## Summary of volume per atom, elastic constant C11 and bulk modulus for crystals of space group P3m1 that contain nitrogen

Below are 10 crystals of space group P3m1 that contain nitrogen. Their volume per atom, elastic constant C11 and bulk modulus were calculated using MACE-MPA-0 as implemented in MACE. Calculations of this kind do not show whether all of these crystals can be made, and some exist only on paper.

```json
[
  {"crystal": "MgGeSbN", "volume per atom (Å³)": 21.20, "C11 (GPa)": 93, "bulk modulus (GPa)": 49},
  {"crystal": "Al3In3P4N2", "volume per atom (Å³)": 19.79, "C11 (GPa)": 116, "bulk modulus (GPa)": 84},
  {"crystal": "AlBAsN", "volume per atom (Å³)": 12.72, "C11 (GPa)": 203, "bulk modulus (GPa)": 118},
  {"crystal": "AlBPN", "volume per atom (Å³)": 11.74, "C11 (GPa)": 241, "bulk modulus (GPa)": 127},
  {"crystal": "ZrTiMoN3", "volume per atom (Å³)": 10.78, "C11 (GPa)": 355, "bulk modulus (GPa)": 241},
  {"crystal": "ZrTiWN3", "volume per atom (Å³)": 10.74, "C11 (GPa)": 362, "bulk modulus (GPa)": 265},
  {"crystal": "NbSiN2", "volume per atom (Å³)": 11.32, "C11 (GPa)": 403, "bulk modulus (GPa)": 231},
  {"crystal": "Ti2CrCN2", "volume per atom (Å³)": 9.10, "C11 (GPa)": 473, "bulk modulus (GPa)": 259},
  {"crystal": "TaMo7N8", "volume per atom (Å³)": 10.13, "C11 (GPa)": 524, "bulk modulus (GPa)": 371},
  {"crystal": "TiVMo2N4", "volume per atom (Å³)": 9.69, "C11 (GPa)": 582, "bulk modulus (GPa)": 369}
]
```

Crystals with a higher bulk modulus tend to have a higher elastic constant C11 as well. The tendency does not hold for ZrTiMoN3 against NbSiN2: the bulk modulus is higher for ZrTiMoN3 (241 GPa against 231 GPa), whereas its elastic constant C11 is lower (355 GPa against 403 GPa). The 3 crystals that contain molybdenum have a mean bulk modulus of 327 GPa, against 162 GPa for the rest. The highest bulk modulus belongs to TaMo7N8 (371 GPa), the lowest bulk modulus to MgGeSbN (49 GPa).